Distance to the site's neighbours and change in volume per atom of point defects in crystals that contain titanium

The distance to the site's neighbours and change in volume per atom given here for 16 point defects in crystals that contain titanium come from PET-OMAD-S calculations in UPET 0.3.1.

```
crystal      crystal structure                                           defect  mean distance to neighbours (Å)  change in volume (%)
LaTi3Si4                    Pm                                           25% Sb                             2.87                   6.3
TiSi                      Pnma                                           25% Mg                             2.70                   4.7
TiAg                    P4/nmm                                           25% Hf                             2.91                   4.0
Ti4WC5                    R-3m                                           25% Ag                             2.27                   3.8
Ti3NiSi4                    Pm                                           25% Ge                             2.60                   1.6
TiAl10Mo                   R-3                       Sn-doped, cell of 48 atoms                             2.87                   1.1
Ti3Au                    Pm-3n                                         4.17% Hf                             2.97                   1.0
Sr2TiTaO6               P4/mmm                                           25% Bi                             2.85                   0.8
Ti2Rh                   I4/mmm                                         5.56% Nb                             2.88                   0.6
Ti2SnC                P6_3/mmc                                         6.25% Ta                             2.15                   0.3
HfTiCN                  P4/mmm  25% Zr, +0.5% biaxial strain in the (001) plane                             2.24                   0.2
ZrTiAs2                  P-6m2                       Si-doped, cell of 32 atoms                             2.73                  −0.1
TiSnSe                    P3m1                                           25% In                             3.20                  −0.4
ZrTi2                    P-6m2                       Mo-doped, cell of 36 atoms                             2.87                  −1.0
TiTaAl6                   Cmmm                        V-doped, cell of 32 atoms                             2.77                  −1.0
Ti3Ta3Al2C4               P3m1                                          16.7% V                             2.02                  −1.2
```

The change in volume per atom ranges from −1.2 % for Ti3Ta3Al2C4 with 16.7% V to 6.3 % for LaTi3Si4 with 25% Sb. No clear link between distance to the site's neighbours and change in volume per atom appears here.